## Formation energy, density and mean nearest-neighbour distance for a set of crystals of space group P-31m

Below are 12 crystals of space group P-31m with their formation energy, density and mean nearest-neighbour distance. The values come from calculations with PBEsol, run in VASP. The column for mean atomic mass follows directly from each formula.

| crystal | formation energy (eV/atom) | mean atomic mass (u) | density (g/cm³) | mean nearest-neighbour distance (Å) |
|---|---|---|---|---|
| La10Sn6ICl | −1.011 | 125.8 | 6.86 | 3.22 |
| SrBi2O6 | −1.459 | 66.8 | 6.93 | 2.17 |
| SrNi2O6 | −1.100 | 33.4 | 4.59 | 1.90 |
| AlInAg2O4 | −1.547 | 52.7 | 6.91 | 2.00 |
| SrBi2Se6 | −0.417 | 108.8 | 5.87 | 2.70 |
| SrBi2S6 | −0.290 | 77.5 | 4.71 | 2.66 |
| Al6CoNi2 | −0.272 | 37.6 | 4.64 | 2.44 |
| AuPdSn2 | −0.382 | 135.2 | 10.73 | 2.77 |
| NiAuSn2 | −0.215 | 123.3 | 10.49 | 2.65 |
| Zr10Sn7 | −0.660 | 102.5 | 7.73 | 2.88 |
| Zr10AlGaSb6 | −0.823 | 96.6 | 7.80 | 2.84 |
| KPtS6I | 0.081 | 61.5 | 3.74 | 2.53 |

Crystals with a higher density mostly have a higher mean atomic mass. Zr10AlGaSb6 is an exception. Its density is higher than that of La10Sn6ICl (7.80 g/cm³ against 6.86 g/cm³). But its mean atomic mass is lower: 96.6 u against 125.8 u. La10Sn6ICl is less dense than Zr10AlGaSb6 because its atoms take up more room. The volumes per atom are 30.5 Å³ and 20.6 Å³. This outweighs the heavier atoms of La10Sn6ICl. SrBi2O6 and SrBi2Se6 are another exception. SrBi2O6 has the higher density (6.93 g/cm³ against 5.87 g/cm³), but its mean atomic mass is lower: 66.8 u against 108.8 u. SrBi2Se6 has heavier atoms, yet it is less dense than SrBi2O6. The reason is that its atoms take up more room. The volume per atom is 30.8 Å³ for SrBi2Se6 and 16.0 Å³ for SrBi2O6. The 4 crystals that contain tin have a mean density of 8.95 g/cm³. The others have a mean of 5.65 g/cm³. The density is highest for AuPdSn2 (10.73 g/cm³) and lowest for KPtS6I (3.74 g/cm³).